**Mean nearest-neighbour distance, maximum zone-centre phonon frequency without LO shift and minimum optical phonon frequency in crystals of space group P-4m2 that contain chlorine, calculated values**

Values of mean nearest-neighbour distance, maximum zone-centre phonon frequency without LO shift and minimum optical phonon frequency for 8 crystals of space group P-4m2 that contain chlorine. They were calculated in MACE with MACE-MPA-0.

```
crystal       mean nearest-neighbour distance (Å)  max. phonon at Γ, no LO shift (cm⁻¹)  min. optical phonon at Γ (cm⁻¹)
Cs2Sn2I3Cl3                                  3.17                                 196.5                          −132.36
Zn2NCl                                       2.15                                 489.8                          −102.31
Cs2Sn2Br3Cl3                                 3.09                                 210.9                           −92.44
Cs2Ba2Br3Cl3                                 3.28                                 210.6                           −31.32
Cs2Sr2Br3Cl3                                 3.15                                 234.2                            18.40
Pt2NCl                                       2.15                                 481.0                            64.96
Ni2PCl                                       2.23                                 362.3                            96.20
Mn2NCl                                       2.03                                 558.5                           113.93
```

The maximum zone-centre phonon frequency without LO shift mostly runs against the mean nearest-neighbour distance. A larger mean nearest-neighbour distance tends to mean a lower maximum zone-centre phonon frequency without LO shift. Compare Cs2Ba2Br3Cl3 with Cs2Sn2I3Cl3. Cs2Ba2Br3Cl3 has the larger mean nearest-neighbour distance (3.28 Å against 3.17 Å), but its maximum zone-centre phonon frequency without LO shift is higher (210.6 cm⁻¹ against 196.5 cm⁻¹). Cs2Ba2Br3Cl3 has the largest mean nearest-neighbour distance in the table, 3.28 Å. Mn2NCl has the smallest mean nearest-neighbour distance, 2.03 Å. In this table, an imaginary frequency is given with a minus sign. A structure with one is not stable as it stands.